Crystals that contain lead and their elastic constant C44, elastic constant C11 and minimum direct gap

Each row of the table is one of 12 crystals that contain lead. The columns give the elastic constant C44, elastic constant C11 and minimum direct gap. These are results of r2SCAN+rVV10 calculations in VASP.

```
crystal            C44 (GPa)  C11 (GPa)  minimum direct gap (eV)
PbSe (P6_3mc)           11.4      53.12                      0.2
PbS2 (P6_3mc)            9.8      98.74                      0.5
PbSe (rock salt)        18.2     142.89                      0.6
SnPbO2 (P4/nmm)         24.3      90.44                      1.9
SnPbI4 (R-3m)            6.0      27.84                      2.2
SrTi2PbO6 (Fm-3m)      115.8     343.09                      2.4
SnPb3O6 (R3)            26.0     156.31                      2.5
SnPbBr4 (R-3m)           6.8      30.92                      2.5
PbI2 (P3m1)              6.2      26.11                      2.6
PbBr2 (P3m1)             7.2      30.13                      2.9
PbAs2O6 (P-31m)         50.1     297.35                      3.3
PbF2 (fluorite)         23.4     116.33                      5.0
```

SrTi2PbO6 has the highest elastic constant C44, with 115.8 GPa. SnPbI4 has the lowest, with 6.0 GPa. Crystals with a higher elastic constant C44 mostly have a higher elastic constant C11 as well. Compare SnPbO2 with PbSe (rock salt). SnPbO2 has an elastic constant C44 of 24.3 GPa, PbSe (rock salt) one of 18.2 GPa. Still, SnPbO2 has a lower elastic constant C11, with 90.44 GPa against 142.89 GPa. Averaged over the 4 crystals that contain oxygen, the elastic constant C44 is 54.0 GPa. Averaged over the others, it is 11.1 GPa.